Calculated densities of states near the Fermi level across crystals of space group P4/nmm

Using WC in FLEUR MaX-R8.1, we calculated the densities of states near the Fermi level of 15 crystals of space group P4/nmm, and the results are listed below. Before these calculations, the crystal structures were relaxed with PBE. For mean atomic mass, the formula is all that is needed, so this column is not a calculated property.

```json
[
  {"crystal": "PrSbTe", "DOS within 0.2 eV of the Fermi level (states/eV per atom)": 4.483, "mean atomic mass (u)": 130.1},
  {"crystal": "ZrBrCl", "DOS within 0.2 eV of the Fermi level (states/eV per atom)": 1.516, "mean atomic mass (u)": 68.9},
  {"crystal": "FeS", "DOS within 0.2 eV of the Fermi level (states/eV per atom)": 0.930, "mean atomic mass (u)": 44.0},
  {"crystal": "AgMo", "DOS within 0.2 eV of the Fermi level (states/eV per atom)": 0.862, "mean atomic mass (u)": 101.9},
  {"crystal": "CoAg", "DOS within 0.2 eV of the Fermi level (states/eV per atom)": 0.778, "mean atomic mass (u)": 83.4},
  {"crystal": "ZrS", "DOS within 0.2 eV of the Fermi level (states/eV per atom)": 0.638, "mean atomic mass (u)": 61.6},
  {"crystal": "ZrAg", "DOS within 0.2 eV of the Fermi level (states/eV per atom)": 0.578, "mean atomic mass (u)": 99.5},
  {"crystal": "BaZn2Ga2", "DOS within 0.2 eV of the Fermi level (states/eV per atom)": 0.481, "mean atomic mass (u)": 81.5},
  {"crystal": "CrBiPO", "DOS within 0.2 eV of the Fermi level (states/eV per atom)": 0.388, "mean atomic mass (u)": 77.0},
  {"crystal": "SrZn2Ga2", "DOS within 0.2 eV of the Fermi level (states/eV per atom)": 0.357, "mean atomic mass (u)": 71.6},
  {"crystal": "LaCrPO", "DOS within 0.2 eV of the Fermi level (states/eV per atom)": 0.336, "mean atomic mass (u)": 59.5},
  {"crystal": "Cu2Sb", "DOS within 0.2 eV of the Fermi level (states/eV per atom)": 0.319, "mean atomic mass (u)": 83.0},
  {"crystal": "GaCuSi", "DOS within 0.2 eV of the Fermi level (states/eV per atom)": 0.294, "mean atomic mass (u)": 53.8},
  {"crystal": "TaMoN", "DOS within 0.2 eV of the Fermi level (states/eV per atom)": 0.260, "mean atomic mass (u)": 97.0},
  {"crystal": "CdIBr", "DOS within 0.2 eV of the Fermi level (states/eV per atom)": 0.146, "mean atomic mass (u)": 106.4}
]
```

No clear pattern connects density of states near the Fermi level with mean atomic mass across the table. The table spans density of states near the Fermi level values from 0.146 states/eV per atom for CdIBr up to 4.483 states/eV per atom for PrSbTe.